# Density of states near the Fermi level and degree of spin polarisation near the Fermi level: results for crystals that contain nickel

Here are the calculated density of states near the Fermi level and degree of spin polarisation near the Fermi level of 15 crystals that contain nickel. Method: revPBE, run in FLEUR. Before the calculations, the structures were relaxed with PBEsol. The mean atomic mass was not computed. It is taken from each formula.

| crystal | structure | DOS within 0.2 eV of the Fermi level (states/eV per atom) | mean atomic mass (u) | degree of spin polarisation (%) |
|---|---|---|---|---|
| Ni7Au | Fm-3m | 1.64 | 76 | 80.62 |
| Ni5Pt | P-3m1 | 1.57 | 81 | 77.13 |
| Ni7Pd | Fm-3m | 1.56 | 65 | 79.66 |
| Fe3Ni | Cu3Au type | 1.31 | 57 | 9.26 |
| Co2NiRu3 | P-3m1 | 1.29 | 80 | 5.69 |
| Fe3Co2Ni | P-3m1 | 1.21 | 57 | 75.49 |
| MnCoNiPt | Pmmm | 1.08 | 92 | 31.72 |
| Fe2Ni | antifluorite | 1.08 | 57 | 72.71 |
| LuNi5 | P6/mmm | 1.01 | 78 | 19.59 |
| Co2NiCu3 | P-3m1 | 0.99 | 61 | 70.52 |
| Mn3NiN | Pm-3m | 0.95 | 48 | 3.22 |
| Fe2CoNi | I-4m2 | 0.81 | 57 | 48.95 |
| Fe2Ni5Pt | P4/mmm | 0.76 | 75 | 59.74 |
| Co2NiCu2 | R3m | 0.74 | 61 | 54.49 |
| NiCuCl4 | Cmmm | 0.49 | 44 | 85.75 |

The degree of spin polarisation near the Fermi level is highest for NiCuCl4, with 85.75 %, and lowest for Mn3NiN, with 3.22 %. We see no clear link between the density of states near the Fermi level and the degree of spin polarisation near the Fermi level here.